Table of density, Young's modulus and Debye temperature for crystals that contain oxygen

We have now calculated the density, Young's modulus and Debye temperature for 15 crystals that contain oxygen, using SevenNet-0 in SevenNet 0.13.0, and the results are collected in the table.

| crystal | structure | density (g/cm³) | Young's modulus (GPa) | elastic Debye temperature (K) |
|---|---|---|---|---|
| TaNbB2O8 | Pmma | 6.402 | 350.4 | 736.5 |
| Si2GeSnO8 | Pmmm | 5.388 | 318.6 | 750.0 |
| Sr2HfTiO6 | Amm2 | 6.141 | 184.5 | 479.7 |
| WTeO6 | R32 | 6.599 | 174.3 | 484.6 |
| ZrHfGe2O8 | C2/m | 6.429 | 173.8 | 476.9 |
| MgMnO3 | R-3 | 4.184 | 173.1 | 612.8 |
| Ba3NbSn2O9 | P-3m1 | 6.550 | 171.3 | 436.3 |
| InFeO3 | R32 | 6.075 | 154.2 | 449.5 |
| ThSn2O6 | P-31m | 7.298 | 152.3 | 385.2 |
| Ba2LaPO6 | Fm-3m | 6.252 | 152.0 | 416.2 |
| AlFeBi2O6 | R3 | 8.280 | 125.7 | 361.4 |
| MgMoO4 | Cmcm | 3.679 | 81.8 | 411.8 |
| LaYTe2O2 | Aea2 | 6.330 | 74.4 | 247.1 |
| CsKZnS2O6 | R3m | 3.745 | 46.6 | 289.0 |
| GaBiO4 | P3_121 | 5.896 | 15.0 | 127.9 |

As a rough rule here, the higher the Young's modulus, the higher the Debye temperature. Compare Sr2HfTiO6 with MgMnO3. The Young's modulus is higher for Sr2HfTiO6 (184.5 GPa against 173.1 GPa), but the Debye temperature of Sr2HfTiO6 is lower (479.7 K against 612.8 K). TaNbB2O8 comes out on top for Young's modulus with 350.4 GPa, while GaBiO4 sits at the bottom with 15.0 GPa.